Below, the table shows the lattice parameter a and density of 7 crystals of space group P6_3/m, as we calculate them with r2SCAN+SOC in the unnamed plane-wave code. The column for mean atomic mass needs no calculation, since the formula alone determines it.

```
crystal,a (Å),mean atomic mass (u),density (g/cm³)
Si3N4,7.61,20,3.2
Nb3S4,9.66,58,4.9
Si3P4,9.77,30,2.3
Nb3Se4,10.13,85,6.4
Si3As4,10.19,55,3.7
Nb3Te4,10.81,113,7.1
Si3Sb4,10.99,82,4.2
```

Si3Sb4 has the largest lattice parameter a in the table (10.99 Å), and Si3N4 has the smallest lattice parameter a (7.61 Å). Most crystals follow one pattern here: the larger the lattice parameter a, the higher the mean atomic mass.

Compared with Nb3S4, Si3P4 goes against the trend. It has a larger lattice parameter a, 9.77 Å instead of 9.66 Å, and still its mean atomic mass of 30 u is lower than the 58 u of Nb3S4. We see a steady rise of the lattice parameter a along Nb3S4 9.66 Å, Nb3Se4 10.13 Å, Nb3Te4 10.81 Å, where each step swaps one element for the next heavier member of its group.